Computed lattice parameter a and band gap for crystals of space group P4_2/nmc

Using GPAW and LDA, we obtained the lattice parameter a and band gap of 6 crystals of space group P4_2/nmc, listed in the table that follows.

```
crystal  a (Å)  band gap (eV)
HfS2     4.300           0.39
HfO2     3.534           4.46
ZrSe2    4.554           0.31
HfSe2    4.515           0.00
TiO2     3.340           2.38
GeS2     3.453           0.95
```

- As a rule, though not a strict one, the band gap decreases as the lattice parameter a increases.
- One exception is given by HfO2 and TiO2: the lattice parameter a is larger for HfO2 (3.534 Å) than for TiO2 (3.340 Å), while the band gap is larger for HfO2 (4.46 eV) than for TiO2 (2.38 eV).
- The band gap drops steadily along HfO2 4.46 eV, HfS2 0.39 eV, HfSe2 0.00 eV, as one element is replaced by the next one down its group.
- HfO2 has the largest band gap in the table, at 4.46 eV, and HfSe2 has the smallest band gap, at 0.00 eV.